**Densities of states near the Fermi level of crystals of four elements**

rev-vdW-DF2 calculations in VASP 6.6.1 gave the densities of states near the Fermi level listed here for 15 crystals of four elements. All structures had been relaxed with PBEsol first. The mean atomic mass is not a calculated result but follows from the formula.

```json
[
  {"crystal": "CeNi2B2C", "structure": "I4/mmm", "DOS within 0.2 eV of the Fermi level (states/eV per atom)": 1.00, "mean atomic mass (u)": 48.52},
  {"crystal": "SrCaRu2O6", "structure": "Amm2", "DOS within 0.2 eV of the Fermi level (states/eV per atom)": 0.65, "mean atomic mass (u)": 42.58},
  {"crystal": "TiWPC", "structure": "R3m", "DOS within 0.2 eV of the Fermi level (states/eV per atom)": 0.53, "mean atomic mass (u)": 68.67},
  {"crystal": "Hf2TiVSi4", "structure": "Pm", "DOS within 0.2 eV of the Fermi level (states/eV per atom)": 0.48, "mean atomic mass (u)": 71.02},
  {"crystal": "La2HgSi2Pb", "structure": "Imm2", "DOS within 0.2 eV of the Fermi level (states/eV per atom)": 0.39, "mean atomic mass (u)": 123.63},
  {"crystal": "Ag3AuBi3Sb", "structure": "Pmm2", "DOS within 0.2 eV of the Fermi level (states/eV per atom)": 0.36, "mean atomic mass (u)": 158.66},
  {"crystal": "NiIrSiGe", "structure": "Pmc2_1", "DOS within 0.2 eV of the Fermi level (states/eV per atom)": 0.32, "mean atomic mass (u)": 87.91},
  {"crystal": "SnGeSiC", "structure": "Pm", "DOS within 0.2 eV of the Fermi level (states/eV per atom)": 0.31, "mean atomic mass (u)": 57.86},
  {"crystal": "SnPbTeO2", "structure": "I4mm", "DOS within 0.2 eV of the Fermi level (states/eV per atom)": 0.30, "mean atomic mass (u)": 97.10},
  {"crystal": "CoNi3Si2Ge2", "structure": "Pm", "DOS within 0.2 eV of the Fermi level (states/eV per atom)": 0.28, "mean atomic mass (u)": 54.56},
  {"crystal": "TiPbTeO2", "structure": "I4mm", "DOS within 0.2 eV of the Fermi level (states/eV per atom)": 0.28, "mean atomic mass (u)": 82.93},
  {"crystal": "ZrHf2TiSi4", "structure": "Pm", "DOS within 0.2 eV of the Fermi level (states/eV per atom)": 0.26, "mean atomic mass (u)": 76.05},
  {"crystal": "NiPdSiGe", "structure": "Pmn2_1", "DOS within 0.2 eV of the Fermi level (states/eV per atom)": 0.26, "mean atomic mass (u)": 66.46},
  {"crystal": "PdPtSiGe", "structure": "Pmn2_1", "DOS within 0.2 eV of the Fermi level (states/eV per atom)": 0.26, "mean atomic mass (u)": 100.55},
  {"crystal": "TiSiGeC", "structure": "P3m1", "DOS within 0.2 eV of the Fermi level (states/eV per atom)": 0.13, "mean atomic mass (u)": 40.15}
]
```

Of all entries, CeNi2B2C has the highest density of states near the Fermi level, at 1.00 states/eV per atom, while TiSiGeC has the lowest, at 0.13 states/eV per atom. No clear link between mean atomic mass and density of states near the Fermi level appears in these values.